For 10 crystals of space group Imm2, the density and transverse speed of sound were calculated with PBE using CP2K, and the results are collected in the table below. The mean atomic mass is derived from the formula alone and is included for reference.

| crystal | density (g/cm³) | transverse speed of sound (km/s) | mean atomic mass (u) |
|---|---|---|---|
| TiMoN2 | 7.2 | 5.672 | 42.96 |
| TaNbN2 | 11.5 | 4.619 | 75.47 |
| AlGaInN3 | 5.5 | 3.910 | 42.26 |
| Al2GaAsP2 | 3.3 | 3.748 | 43.43 |
| Si3GeSn2 | 4.2 | 3.145 | 65.72 |
| Al3Sb2As | 4.0 | 2.881 | 66.56 |
| Al2GaSb2As | 4.4 | 2.728 | 73.69 |
| Ge9Pb | 5.5 | 2.546 | 86.09 |
| GaIn2As2P | 5.0 | 2.401 | 80.03 |
| Ge3Sn3Pb4 | 6.6 | 1.552 | 140.28 |

The transverse speed of sound ranges from 1.552 km/s for Ge3Sn3Pb4 to 5.672 km/s for TiMoN2. On the whole, the transverse speed of sound tends to fall as the mean atomic mass rises. The tendency does not hold for TaNbN2 and Si3GeSn2. The mean atomic mass is 75.47 u for TaNbN2 and 65.72 u for Si3GeSn2, while the transverse speed of sound is 4.619 km/s and 3.145 km/s respectively, so the transverse speed of sound of TaNbN2 is higher. The mean transverse speed of sound is 4.734 km/s among the 3 crystals that contain nitrogen and 2.714 km/s among the rest. PBE usually gives volumes slightly larger than measured, and so densities slightly too low.